Results for crystals that contain calcium: volume per atom, minimum direct gap and effective electron mass

For 8 crystals that contain calcium we compute the volume per atom, minimum direct gap and effective electron mass with PBEsol+D3(BJ) in SIESTA. The table gives the values.

```
crystal,volume per atom (Å³),minimum direct gap (eV),electron mass (mₑ)
Ca2In2O5 (Ima2),13.9,1.10,0.33
CaMg2As2 (P-3m1),22.2,1.73,0.34
CaSi6N8 (Imm2),11.5,3.31,1.32
CaCdS2O8 (Amm2),12.1,4.17,0.49
BaCaC2O6 (R-3m),13.6,4.30,0.73
Ca2MgO3 (P-3m1),11.9,4.49,0.64
SrCa2P2O8 (R-3m),11.3,5.40,1.12
CaSO4 (F-43m),25.2,5.49,0.52
```

Sorting by volume per atom, we find that the effective electron mass mostly falls as the volume per atom rises. A comparison of CaSO4 and Ca2In2O5 runs against this tendency. CaSO4 has the larger volume per atom of the two (25.2 Å³ against 13.9 Å³), while its effective electron mass (0.52 mₑ) is larger than that of Ca2In2O5 (0.33 mₑ). The volume per atom spans from 11.3 Å³ for SrCa2P2O8 to 25.2 Å³ for CaSO4.

We do not establish here that all of these crystals can be made. Some of them exist only on paper.